The calculations used r2SCAN as implemented in VASP 6.6.1. They were carried out for 15 films that contain sulfur. The table gives the resulting density of states near the Fermi level and work function. The crystal structures had been relaxed with PBE before these calculations.

\begin{tabular}{lrrrr}
\hline
crystal & crystal structure & film & DOS within 0.2 eV of the Fermi level (states/eV per atom) & work function (eV) \\
\hline
TiS(11-20) & – & 8 Å, S at the surface & 0.7 & 3.7 \\
VNi2S2(10-11) & – & 8 Å, V at the surface & 0.6 & 3.8 \\
CeAsS(100) & P4/nmm & 5.9 Å & 0.9 & 4.2 \\
Hf3W3S2O10(010) & – & 10 Å, S at the surface & 0.6 & 4.3 \\
GeBi2Te2S2(10-11) & R-3m & 3.5 Å & 0.3 & 4.4 \\
Ni3S2(10-11) & R32 & 8.1 Å & 0.6 & 4.7 \\
NiSbS(001) & P2\_13 & 11.9 Å & 0.4 & 4.8 \\
CuAsS(001) & Pnma & 5.5 Å & 0.3 & 4.8 \\
CoSbS(100) & Pmn2\_1 & 9.1 Å & 0.6 & 4.9 \\
PdSbS(001) & P2\_13 & 6.3 Å & 0.4 & 4.9 \\
Nb3W3S2O10(100) & – & 11 Å, S at the surface & 0.5 & 5.0 \\
NbPS(001) & Immm & 6.0 Å & 0.4 & 5.2 \\
PtTeS(11-20) & P3m1 & 7.7 Å & 0.6 & 5.2 \\
CoMo2S4(001) & C2/m & 5.4 Å & 0.9 & 5.2 \\
NiS(10-10) & NiAs type & 14.9 Å & 0.7 & 5.5 \\
\hline
\end{tabular}

NiS(10-10) has the largest work function of the table, 5.5 eV. TiS(11-20) has the smallest, 3.7 eV. The densities of states near the Fermi level and the work functions of these crystals appear unrelated.